The following table gives band gaps for 7 crystals of four elements. The values were obtained with PBE, as implemented in ABINIT 10.8.3. The structures used here had been relaxed with LDA in a previous step. The mean atomic mass is not a calculated result but follows directly from the formula.

| crystal | mean atomic mass (u) | band gap (eV) |
|---|---|---|
| KLi4TaO5 (P-1) | 30 | 4.91 |
| RbKSn2O3 (R-3m) | 59 | 0.91 |
| Sr2NbAlO6 (P4/mmm) | 39 | 0.58 |
| Al2InSb2As (I-4m2) | 81 | 0.48 |
| TiAlWC (P-3m1) | 68 | 0.00 |
| ZrTiTa2Si4 (Pmm2) | 77 | 0.00 |
| ZrTiW2Si4 (Pmm2) | 77 | 0.00 |

Crystals that contain oxygen, 3 in this table, reach a mean band gap of 2.13 eV. The remaining crystals have a mean of 0.12 eV. Crystals with a higher mean atomic mass mostly have a smaller band gap. The tendency fails for Al2InSb2As and TiAlWC. Although Al2InSb2As has the higher mean atomic mass, 81 u against 68 u, its band gap of 0.48 eV is larger than the 0.00 eV of TiAlWC.